### Calculated net spin moments per atom for crystals that contain cobalt

For 20 crystals that contain cobalt, the net spin moments per atom were calculated with r2SCAN+rVV10 using the unnamed code, and the results are collected in the table below. Structural relaxation was carried out separately, with PBE, before the present calculations were run. Mean atomic masses are included for reference. They are fixed by the composition and do not come from the calculations.

| crystal | structure | mean atomic mass (u) | net moment per atom (μB) |
|---|---|---|---|
| Co2CuGe2 | Pmma | 65.33 | 0.178 |
| Ti3Co3SiGe2 | P-62c | 54.86 | 0.182 |
| CoNiO3 | R3c | 33.12 | 0.200 |
| InCoAgSb | Pmn2_1 | 100.85 | 0.257 |
| Co3PtSi2Ge2 | Amm2 | 71.66 | 0.265 |
| CoNi2Cu4Pt | P4/mmm | 78.20 | 0.366 |
| Be3CoO4 | Amm2 | 18.75 | 0.375 |
| TiCoO3 | R-3 | 30.96 | 0.600 |
| CoSnO3 | R-3 | 45.13 | 0.600 |
| HfCo2WO8 | Amm2 | 50.68 | 0.667 |
| ZrCo2WO8 | Amm2 | 43.41 | 0.667 |
| TaCo2 | P6_3/mmc | 99.61 | 1.025 |
| Fe3Co4Ni2Si3 | P-3m1 | 50.41 | 1.279 |
| Co5Ag2 | R-3m | 72.92 | 1.320 |
| Co5AgPd | P2_1/m | 72.71 | 1.375 |
| Co5Pd2 | R-3m | 72.50 | 1.432 |
| MnCo2Ni | Pmm2 | 57.87 | 1.925 |
| Fe3CoNiPd | Amm2 | 65.26 | 1.930 |
| FeCo | Fd-3m | 57.39 | 2.282 |
| MnFe6Co | I4/mmm | 56.12 | 2.606 |

At 2.606 μB, the net spin moment per atom of MnFe6Co exceeds that of every other entry, and at 0.178 μB, the net spin moment per atom of Co2CuGe2 is below all the rest. There is no evident trend linking the mean atomic mass to the net spin moment per atom across these entries.

It should be borne in mind that some of these crystals exist only on paper, as calculations such as these cannot establish whether each can be made.